## Calculated change in volume per atom, substitution energy and distance to the site's neighbours of sulfur-doped crystals that contain oxygen

The table below lists the calculated change in volume per atom, substitution energy and distance to the site's neighbours of 19 sulfur-doped crystals that contain oxygen. All values were obtained with r2SCAN+rVV10 in the unnamed plane-wave code.

| crystal | crystal structure | defect | change in volume (%) | substitution energy (eV) | mean distance to neighbours (Å) |
|---|---|---|---|---|---|
| ThSeO | P4/nmm | S-doped, cell of 24 atoms | -0.82 | -0.43 | 3.2278 |
| Ba3SnO | Pm-3m | S-doped, cell of 40 atoms | 3.66 | 2.15 | 2.9422 |
| Y3BiO3 | C2/m | S-doped, cell of 28 atoms | 3.20 | 2.68 | 2.6788 |
| PbO2 | Pbcn | S-doped, cell of 24 atoms | 4.76 | 2.49 | 2.5015 |
| SrBi2O4 | C2/m | S-doped, cell of 28 atoms | 8.73 | 1.84 | 2.4660 |
| LiNbO3 | R-3 | S-doped, cell of 40 atoms | 3.76 | 3.58 | 2.3891 |
| Sr3Ti2O7 | I4/mmm | S-doped, cell of 48 atoms | 2.66 | 4.19 | 2.3215 |
| BaTiO3 | Amm2 | S-doped, cell of 40 atoms | 4.09 | 4.09 | 2.3177 |
| Ti2O | CdI2 type | S-doped, cell of 27 atoms | 3.79 | 4.03 | 2.2669 |
| TiAl2O5 | Cmcm | S-doped, cell of 48 atoms | 4.31 | 4.84 | 2.2463 |
| BaAl2O4 | P6_322 | S-doped, cell of 42 atoms | 4.27 | 3.51 | 2.2284 |
| Ca2SiO4 | I4/mmm | S-doped, cell of 35 atoms | 6.02 | 6.63 | 2.1534 |
| RuO2 | Pa-3 | S-doped, cell of 48 atoms | 1.89 | 2.55 | 2.1271 |
| CaV2O5 | Pmmn | S-doped, cell of 32 atoms | 3.62 | 3.17 | 2.0694 |
| CaV2O6 | C2/m | S-doped, cell of 54 atoms | 3.67 | 2.83 | 2.0623 |
| ScVO4 | I4_1/amd | S-doped, cell of 36 atoms | 3.25 | 4.09 | 2.0403 |
| InCuO2 | R-3m | S-doped, cell of 28 atoms | 3.63 | 2.40 | 2.0118 |
| YCuO2 | R-3m | S-doped, cell of 52 atoms | 1.53 | 2.84 | 2.0105 |
| BaGeB2O6 | R-3 | S-doped, cell of 40 atoms | 3.24 | 4.06 | 1.8202 |

The data give no clear sign that the change in volume per atom depends on the substitution energy in this set. Among these crystals, S-doped SrBi2O4 has the largest change in volume per atom at 8.73 %, while S-doped ThSeO has the smallest at -0.82 %. The defects studied carry no charge, and their energies are for atoms exchanged with the pure elements.